**Crystals that contain arsenic: elastic constant C33, effective electron mass, elastic constant C13 and minimum direct gap**

Below are the elastic constant C33, effective electron mass, elastic constant C13 and minimum direct gap of 16 crystals that contain arsenic. All values come from calculations with LDA in CP2K 2026.2.

| crystal | C33 (GPa) | electron mass (mₑ) | C13 (GPa) | minimum direct gap (eV) |
|---|---|---|---|---|
| ScAsTe2Se (R3m) | 75 | 0.569 | 32 | 0.5 |
| AsTeI (P3m1) | 33 | 0.568 | 15 | 1.1 |
| CsSnAs (P6_3mc) | 53 | 0.418 | 20 | 0.5 |
| Al4As3P (R3m) | 155 | 0.347 | 39 | 2.1 |
| Al4As3P (P3m1) | 161 | 0.339 | 38 | 1.8 |
| Al4AsP3 (P3m1) | 174 | 0.333 | 42 | 2.0 |
| Al2AsP (R3m) | 161 | 0.323 | 41 | 2.2 |
| Ca2AsCl (P3m1) | 74 | 0.311 | 26 | 1.6 |
| BAs (P-6m2) | 21 | 0.311 | 0 | 0.6 |
| Al4SbAsP2 (P-42m) | 114 | 0.216 | 55 | 0.5 |
| Al4Sb3As (R3m) | 119 | 0.120 | 31 | 0.5 |
| Al2Ga2Sb3As (R3m) | 121 | 0.093 | 30 | 0.4 |
| As2Te2S (R-3m) | 43 | 0.086 | 23 | 0.6 |
| AsPTe2Se (R3m) | 47 | 0.082 | 25 | 0.4 |
| CdSiAs2 (I-42d) | 93 | 0.053 | 57 | 0.7 |
| AlGa2As3 (P3m1) | 150 | 0.048 | 36 | 0.8 |

Taken over the whole table, a higher elastic constant C13 is mostly found together with a higher elastic constant C33. An exception is Al4As3P (P3m1) against CdSiAs2: Al4As3P (P3m1) has the higher elastic constant C33 of the two (161 GPa against 93 GPa), yet its elastic constant C13 of 38 GPa is lower than that of CdSiAs2 (57 GPa). Of the entries, 8 contain aluminium, and their mean elastic constant C13 is 39 GPa, compared with 25 GPa for the remaining crystals.

Some of these crystals exist only on paper, and calculations like these do not tell whether all of them can be made.